## Computed mean nearest-neighbour distance, density and formation energy across crystals that contain zinc

For 15 crystals that contain zinc, the mean nearest-neighbour distance, density and formation energy were calculated with rev-vdW-DF2 using CP2K, and the table gives the results. The mean atomic mass is not a calculated result but follows from the formula.

```
crystal         structure  mean atomic mass (u)  mean nearest-neighbour distance (Å)  density (g/cm³)  formation energy (eV/atom)
Sc2ZnSe4           spinel                  67.3                                 2.55              4.7                      -1.460
Mg3ZnSe4            P-43m                  56.8                                 2.54              3.6                      -1.074
ZnCd4HgS6              Pm                  75.7                                 2.49              5.0                      -0.678
ZnCdSe2               R3m                  83.9                                 2.54              5.3                      -0.608
Zn3SnS4            P4/mmm                  55.4                                 2.51              4.9                      -0.577
Cu2ZnSnS4             I-4                  54.9                                 2.34              4.5                      -0.542
Zn3HgTe2S2           P3m1                  89.5                                 2.49              5.6                      -0.507
ZnPb3Se3S             R3m                 119.5                                 2.60              6.1                      -0.463
ZnGaInTe4             I-4                 108.6                                 2.71              5.5                      -0.454
Zn3SnSe4           P4/mmm                  78.8                                 2.66              6.0                      -0.397
ZnCdTe2              P3m1                 108.2                                 2.74              5.5                      -0.391
ZnCu2SnTeSe2S          P1                  78.6                                 2.41              5.3                      -0.363
ZnPt3          Cu3Au type                 162.7                                 2.77             18.0                      -0.310
ZnSnTeSe            P-6m2                  97.7                                 2.71              4.7                      -0.198
ZnAg3          Cu3Au type                  97.2                                 2.87              9.6                      -0.031
```

The mean nearest-neighbour distance and the mean atomic mass mostly rise together across the table. The tendency fails for Sc2ZnSe4 and Zn3HgTe2S2. Although Sc2ZnSe4 has the larger mean nearest-neighbour distance, 2.55 Å against 2.49 Å, its mean atomic mass of 67.3 u is lower than the 89.5 u of Zn3HgTe2S2. Of all entries, ZnAg3 reaches the largest mean nearest-neighbour distance (2.87 Å) and Cu2ZnSnS4 the smallest (2.34 Å).